Calculated density and transverse speed of sound of crystals with the rock-salt structure

The following table contains calculated density and transverse speed of sound for 7 crystals with the rock-salt structure. All calculations used PW91 and were run in GPAW.

```
crystal  density (g/cm³)  transverse speed of sound (km/s)
SnTe                 6.3                             2.102
SnSe                 5.9                             2.252
YSe                  5.8                             2.367
SnS                  5.0                             2.510
NaF                  2.7                             3.369
NaH                  1.4                             3.695
MgO                  3.5                             5.842
```

The density and the transverse speed of sound are inversely correlated in this set: a higher density is mostly accompanied by a lower transverse speed of sound. MgO and NaF depart from this trend: MgO has the higher density (3.5 g/cm³ against 2.7 g/cm³), yet its transverse speed of sound is higher (5.842 km/s against 3.369 km/s). Replacing one element by the one below it in the same group lowers the transverse speed of sound at every step: SnS 2.510 km/s, SnSe 2.252 km/s, SnTe 2.102 km/s. Averaged over the 3 crystals that contain tin, the transverse speed of sound is 2.288 km/s. For the other crystals the average is 3.818 km/s.